Density of states near the Fermi level and maximum shift of a host atom of point defects in crystals that contain selenium

We calculated the density of states near the Fermi level and maximum shift of a host atom of 12 point defects in crystals that contain selenium with PBEsol, using VASP 6.6.1, and collected the results in the table below.

```json
[
  {"crystal": "Mn3Te2Se", "crystal structure": "P-3m1", "defect": "Te-on-Se antisite, cell of 24 atoms", "DOS within 0.4 eV of the Fermi level (states/eV per atom)": 0.75, "max. shift of a host atom (Å)": 0.134},
  {"crystal": "Nb5Se4", "crystal structure": "I4/m", "defect": "Nb interstitial, cell of 28 atoms", "DOS within 0.4 eV of the Fermi level (states/eV per atom)": 0.57, "max. shift of a host atom (Å)": 0.265},
  {"crystal": "CuRh2Se4", "crystal structure": "spinel", "defect": "Cu-on-Rh antisite, cell of 28 atoms", "DOS within 0.4 eV of the Fermi level (states/eV per atom)": 0.55, "max. shift of a host atom (Å)": 0.092},
  {"crystal": "NiCuSe2", "crystal structure": "P3m1", "defect": "Se-on-Cu antisite (site 1 of 3), cell of 36 atoms", "DOS within 0.4 eV of the Fermi level (states/eV per atom)": 0.53, "max. shift of a host atom (Å)": 0.381},
  {"crystal": "NbSe2", "crystal structure": "–", "defect": "Nb vacancy, sheet, cell of 35 atoms", "DOS within 0.4 eV of the Fermi level (states/eV per atom)": 0.49, "max. shift of a host atom (Å)": 0.083},
  {"crystal": "CuSe2", "crystal structure": "Pnnm", "defect": "Cu-on-Se antisite, cell of 24 atoms", "DOS within 0.4 eV of the Fermi level (states/eV per atom)": 0.48, "max. shift of a host atom (Å)": 0.231},
  {"crystal": "In2TeSe", "crystal structure": "R-3m", "defect": "Te-on-In antisite, cell of 28 atoms", "DOS within 0.4 eV of the Fermi level (states/eV per atom)": 0.45, "max. shift of a host atom (Å)": 0.116},
  {"crystal": "GaIn2Te2Se", "crystal structure": "P3m1", "defect": "Te-on-Ga antisite, cell of 24 atoms", "DOS within 0.4 eV of the Fermi level (states/eV per atom)": 0.44, "max. shift of a host atom (Å)": 0.150},
  {"crystal": "PdPtTe2Se2", "crystal structure": "P3m1", "defect": "Pd interstitial, cell of 37 atoms", "DOS within 0.4 eV of the Fermi level (states/eV per atom)": 0.40, "max. shift of a host atom (Å)": 0.298},
  {"crystal": "GeSb2Se4", "crystal structure": "R-3m", "defect": "Ge-on-Se antisite (next to 3 Ge and 3 Se), cell of 28 atoms", "DOS within 0.4 eV of the Fermi level (states/eV per atom)": 0.37, "max. shift of a host atom (Å)": 0.280},
  {"crystal": "PtSe2", "crystal structure": "CdI2 type", "defect": "Se vacancy, cell of 26 atoms", "DOS within 0.4 eV of the Fermi level (states/eV per atom)": 0.33, "max. shift of a host atom (Å)": 0.086},
  {"crystal": "GaInSe2", "crystal structure": "P4/mmm", "defect": "Se vacancy (next to 2 Ga and 4 In), cell of 31 atoms", "DOS within 0.4 eV of the Fermi level (states/eV per atom)": 0.33, "max. shift of a host atom (Å)": 1.329}
]
```

Of all entries, the Se vacancy in GaInSe2 has the largest maximum shift of a host atom (1.329 Å) and the Nb vacancy in NbSe2 the smallest maximum shift of a host atom (0.083 Å). The maximum shift of a host atom does not follow the density of states near the Fermi level in any clear way. Crystals that contain indium (3 of them) average 0.532 Å in maximum shift of a host atom, against 0.206 Å for the remainder.